Results for crystals of space group Pmm2: bulk modulus, shear modulus and transverse speed of sound

For 20 crystals of space group Pmm2, the bulk modulus, shear modulus and transverse speed of sound were computed at the EAM level with LAMMPS. The table gives the results.

```
crystal      bulk modulus (GPa)  shear modulus (GPa)  transverse speed of sound (km/s)
Cu4Ag3Pt                 122.36                   35                              1.77
NiCu7Ag2Pt2              120.90                   37                              1.77
Ag2AuPd                  141.84                   38                              1.70
AgAuPd2                  163.12                   40                              1.70
Fe2NiPd                  144.40                   42                              2.14
FeCo2Pt                  203.18                   45                              1.84
Fe3NiPdPt                159.26                   46                              1.98
AlCoNiPt                 153.17                   47                              2.08
FeCo2Pd                  166.40                   47                              2.23
Fe3CoNi4Pd4              156.29                   50                              2.26
Fe2Ni6Pd3Pt              161.85                   51                              2.17
Fe3CoNi5Pd3              151.33                   52                              2.34
FeCo2Ni                  163.90                   56                              2.55
Fe3Co4Ni4Pt              168.04                   57                              2.37
Co3Ni2Pt3                209.46                   57                              1.96
NiPd2Pt                  220.54                   58                              2.04
Co4Ni2Cu5Pt              155.61                   60                              2.40
FeCo2Ni4Cu               163.81                   69                              2.81
Co3Ni3Cu2                163.25                   72                              2.84
Co4Ni5Cu3                168.28                   73                              2.87
```

The shear modulus is highest for Co4Ni5Cu3 at 73 GPa and lowest for Cu4Ag3Pt at 35 GPa. Crystals with a higher shear modulus mostly have a higher transverse speed of sound as well. Compare Co3Ni2Pt3 and FeCo2Pd: the shear modulus is 57 GPa for Co3Ni2Pt3 and 47 GPa for FeCo2Pd, while the transverse speed of sound is 1.96 km/s and 2.23 km/s. Against the tendency, the transverse speed of sound of Co3Ni2Pt3 is lower. Another exception appears for NiPd2Pt and Fe3CoNi4Pd4. The shear modulus of NiPd2Pt is higher (58 GPa against 50 GPa), while its transverse speed of sound of 2.04 km/s is lower than the 2.26 km/s of Fe3CoNi4Pd4. Along FeCo2Ni 56 GPa, FeCo2Pd 47 GPa, FeCo2Pt 45 GPa, where a single element moves down its group, the shear modulus falls steadily. The shear modulus barely separates FeCo2Ni (56 GPa) from Co3Ni2Pt3 (57 GPa), while the transverse speed of sound does: 2.55 km/s against 1.96 km/s.